**Results for crystals that contain gold: density of states near the Fermi level and Fermi velocity**

The table lists density of states near the Fermi level and Fermi velocity for 6 crystals that contain gold, calculated with PW91 in GPAW. The crystal structures used here had been relaxed beforehand with PBE. The mean atomic mass depends only on the formula of a crystal and is therefore not part of the calculated results.

| crystal | structure | mean atomic mass (u) | DOS within 0.2 eV of the Fermi level (states/eV per atom) | mean Fermi velocity (×10⁵ m/s) |
|---|---|---|---|---|
| YMgCdAu | F-43m | 106 | 0.514 | 6.4 |
| YMgInAu | F-43m | 106 | 0.348 | 8.2 |
| CdAuSb | half-Heusler | 144 | 0.306 | 8.9 |
| Ni2AuIr | Pmmm | 127 | 1.478 | 2.1 |
| In2Au | R3m | 142 | 0.441 | 10.6 |
| AuPt2 | CdI2 type | 196 | 1.205 | 4.0 |

The Fermi velocity ranges from 2.1 ×10⁵ m/s for Ni2AuIr to 10.6 ×10⁵ m/s for In2Au. Crystals with a higher Fermi velocity tend to have a lower density of states near the Fermi level, though not in every case. The comparison of In2Au with YMgInAu runs against the tendency: the Fermi velocity of In2Au is higher (10.6 ×10⁵ m/s against 8.2 ×10⁵ m/s), whereas its density of states near the Fermi level is higher (0.441 states/eV per atom against 0.348 states/eV per atom).